**Table of minimum optical phonon frequency, minimum direct gap, maximum zone-centre phonon frequency without LO shift and Debye temperature for crystals of space group Imm2**

Listed below are the minimum optical phonon frequency, minimum direct gap, maximum zone-centre phonon frequency without LO shift and Debye temperature of 10 crystals of space group Imm2. All values were calculated with PBEsol in the unnamed code.

```
crystal,min. optical phonon at Γ (cm⁻¹),minimum direct gap (eV),"max. phonon at Γ, no LO shift (cm⁻¹)",elastic Debye temperature (K)
ZnCdHgS3,32.12,0.60,296.4,224.95
Mg4CdSe4S,41.64,2.05,341.3,235.59
In3AsP2,55.88,0.22,322.4,273.38
Zn5TeSe2S2,46.41,1.08,301.5,284.92
Be4HgSe4S,29.32,1.62,587.8,350.91
Al5SbAs4,60.33,0.83,360.4,355.89
Al2In3P5,58.25,1.42,423.5,356.14
Al3SbAsP,69.12,1.12,400.3,368.35
Ga2InN3,125.45,0.69,649.6,511.59
YSc3InN5,101.13,0.61,608.4,690.92
```

- YSc3InN5 has the highest Debye temperature in the table (690.92 K), and ZnCdHgS3 has the lowest Debye temperature (224.95 K).
- Where the maximum zone-centre phonon frequency without LO shift is higher, the Debye temperature is mostly higher as well.
- Against this tendency, Mg4CdSe4S has a higher maximum zone-centre phonon frequency without LO shift than Zn5TeSe2S2 (341.3 cm⁻¹ and 301.5 cm⁻¹) and still a lower Debye temperature (235.59 K and 284.92 K).
- Be4HgSe4S and Al3SbAsP also run counter to the trend, with maximum zone-centre phonon frequency without LO shift values of 587.8 cm⁻¹ and 400.3 cm⁻¹ but Debye temperature values of 350.91 K and 368.35 K, respectively, i.e., a higher maximum zone-centre phonon frequency without LO shift but a lower Debye temperature for Be4HgSe4S.
- For the 4 crystals that contain indium, the mean Debye temperature is 458.01 K, compared with 303.44 K for the rest.